The table below lists the elastic constant C13 and elastic constant C12 of 6 crystals of space group P4/mmm, all calculated with PW91 in VASP.

| crystal | C13 (GPa) | C12 (GPa) |
|---|---|---|
| Mg2AsH | 17 | 46.15 |
| NaBi | 14 | 10.44 |
| Nb3W | 153 | 163.92 |
| ScInN2 | 121 | 68.04 |
| SnPbTe2 | 5 | 43.47 |
| Cd2AsH | 42 | 71.60 |

The highest elastic constant C12 belongs to Nb3W (163.92 GPa), the lowest to NaBi (10.44 GPa). Elastic constant C13 and elastic constant C12 tend to move together here. The crystals with a higher elastic constant C13 mostly show a higher elastic constant C12. This does not hold for NaBi and SnPbTe2, though: the elastic constant C13 of NaBi is higher (14 GPa compared with 5 GPa), yet its elastic constant C12 is lower than that of SnPbTe2 (10.44 GPa compared with 43.47 GPa).